## Calculated effective electron mass, effective hole mass and band gap for crystals that contain arsenic

The table below lists the effective electron mass, effective hole mass and band gap of 9 crystals that contain arsenic, calculated with r2SCAN+D3(BJ) in VASP 6.6.1. The crystal structures were relaxed beforehand with r2SCAN. The mean atomic mass is not a result of the calculations. It follows directly from the chemical formula.

```
crystal       structure  mean atomic mass (u)  electron mass (mₑ)  hole mass (mₑ)  band gap (eV)
Cd2Sn2AsP3           C2                    79                 0.1            0.12           0.57
AlGa5Sb2As4          P1                    77                 0.1            0.11           0.69
AlIn2As3             Pm                    80                 0.1            0.13           0.76
Al5Sb3As2           R3m                    65                 0.1            0.23           0.82
Ga5As4P             R3m                    68                 0.1            0.15           1.13
AlGa2As3             Pm                    65                 0.1            0.17           1.33
CdAg2HgAs2S6         P1                    73                 0.5            1.07           1.65
Al2AsP              R3m                    40                 0.3            0.31           1.72
Al5As4P             R3m                    47                 0.3            0.31           1.74
```

At one end of the effective hole mass range stands CdAg2HgAs2S6 with 1.07 mₑ. At the other end stands AlGa5Sb2As4 with 0.11 mₑ. A larger band gap mostly goes with a larger effective hole mass in this table. Compare Al5As4P and CdAg2HgAs2S6: the band gap is 1.74 eV for Al5As4P and 1.65 eV for CdAg2HgAs2S6, so Al5As4P has the larger band gap. Its effective hole mass, however, is smaller: 0.31 mₑ against 1.07 mₑ.